## Table of minimum direct gaps for crystals that contain oxygen

Calculations with WC, carried out in PySCF, gave the minimum direct gaps of 6 crystals that contain oxygen shown in the table. These calculations were performed on structures previously relaxed with LDA. The mean atomic mass in the table was obtained from the chemical formula and was not a result of the calculations.

```
crystal,mean atomic mass (u),minimum direct gap (eV)
NbAlPb2O6 (Pmm2),63.0,1.278
LaAl2BiO6 (R32),49.8,2.694
ZrHfO4 (P-4m2),55.6,4.453
LaNbPb2O6 (Pmm2),74.2,1.918
ScNbPb2O6 (Pmm2),64.8,2.233
LaYAl2O6 (R32),37.8,4.628
```

With 4.628 eV, LaYAl2O6 showed the largest minimum direct gap of all entries. At the other end, the minimum direct gap of NbAlPb2O6 was 1.278 eV. A tendency was seen for the minimum direct gap to be smaller in crystals with a higher mean atomic mass. For ZrHfO4 and LaAl2BiO6, the relation was reversed: ZrHfO4 had the higher mean atomic mass (55.6 u, compared with 49.8 u), yet its minimum direct gap (4.453 eV) was larger than that of LaAl2BiO6 (2.694 eV). Grouping the crystals showed that the 3 that contain lead had an average minimum direct gap of 1.810 eV, while the remaining ones had an average of 3.925 eV.